### Films that contain cobalt: density of states near the Fermi level and maximum atomic spin moment

Each row of the table is one of 13 films that contain cobalt. The columns give the density of states near the Fermi level and maximum atomic spin moment. These are results of WC calculations in GPAW. Structure relaxation was done separately, with PBEsol.

\begin{tabular}{lrrrr}
\hline
crystal & crystal structure & film & DOS within 0.2 eV of the Fermi level (states/eV per atom) & max. spin moment of an atom (μB) \\
\hline
FeCo(110) & – & 10 Å, Co at the surface & 0.7 & 2.8 \\
CoNi2H3(001) & – & 11 Å, Co at the surface & 0.7 & 1.3 \\
AlCoCu(110) & half-Heusler & 5.8 Å & 0.8 & 1.3 \\
MnCo3(110) & P4/mmm & 3.9 Å & 0.9 & 3.3 \\
FeCoB(010) & Ima2 & 5.0 Å & 0.9 & 2.5 \\
AlCo2Cu(001) & – & 8 Å, Al at the surface & 1.0 & 1.4 \\
FeCo2Ru(110) & – & 8 Å, Ru at the surface & 1.0 & 2.7 \\
Fe5Co3Ru2(110) & – & 10 Å, Ru at the surface & 1.1 & 2.7 \\
FeCo2Pt(110) & – & 8 Å, Pt at the surface & 1.1 & 2.6 \\
Co3AgPd(001) & – & 8 Å, Ag at the surface & 1.1 & 1.8 \\
Co3Pd2(001) & – & 8 Å, Pd at the surface & 1.2 & 1.9 \\
Co2B(101) & – & 8 Å, B at the surface & 1.2 & 1.2 \\
CoNi(10-10) & R-3m & 5.6 Å & 1.4 & 1.8 \\
\hline
\end{tabular}

The density of states near the Fermi level does not tell us much about the maximum atomic spin moment here. 5 crystals in the table contain iron. Their mean maximum atomic spin moment is 2.7 μB. The mean for the others is 1.8 μB. No crystal in the table has a maximum atomic spin moment above that of MnCo3(110), which is 3.3 μB. No crystal has one below that of Co2B(101), which is 1.2 μB.